### Mean nearest-neighbour distance and density of states near the Fermi level in crystals that contain gallium

I calculated the mean nearest-neighbour distance and density of states near the Fermi level of 15 crystals that contain gallium with r2SCAN, using the unnamed code, and the table lists the results.

| crystal | structure | mean nearest-neighbour distance (Å) | DOS within 0.2 eV of the Fermi level (states/eV per atom) |
|---|---|---|---|
| Ga3BAs3N | Cm | 2.0407 | 0.1 |
| GaBiTeO2 | I4mm | 2.3543 | 0.2 |
| GaSe | I4/mmm | 2.4685 | 0.1 |
| Ga4Sb3As | P3m1 | 2.5776 | 0.0 |
| GaAu | P4/nmm | 2.5787 | 0.3 |
| ThGa2Ru2 | I4/mmm | 2.6101 | 0.4 |
| Ga3Ag2 | P-3m1 | 2.6490 | 0.3 |
| Sc3Al3Ga2Ir | P-62m | 2.6601 | 0.3 |
| LaGaGe | I4_1md | 2.7067 | 0.3 |
| GaSe | rock salt | 2.7353 | 0.4 |
| TiGa3 | P4/mmm | 2.7839 | 0.6 |
| GaCuTe2 | P4/mmm | 2.8041 | 0.5 |
| GaInSb2 | C222 | 2.9028 | 0.4 |
| Sc2GaAg | P4/mmm | 2.9325 | 0.8 |
| Y4GaAgHg2 | R-3m | 3.1383 | 0.7 |

The mean nearest-neighbour distance ranges from 2.0407 Å for Ga3BAs3N to 3.1383 Å for Y4GaAgHg2. On the whole, the density of states near the Fermi level is higher where the mean nearest-neighbour distance is larger. Compare LaGaGe and ThGa2Ru2. Although the mean nearest-neighbour distance of LaGaGe (2.7067 Å) is larger than that of ThGa2Ru2 (2.6101 Å), the density of states near the Fermi level of LaGaGe (0.3 states/eV per atom) is lower than that of ThGa2Ru2 (0.4 states/eV per atom). The mean nearest-neighbour distance hardly differs between Ga4Sb3As (2.5776 Å) and ThGa2Ru2 (2.6101 Å), yet the density of states near the Fermi level does: 0.0 states/eV per atom against 0.4 states/eV per atom.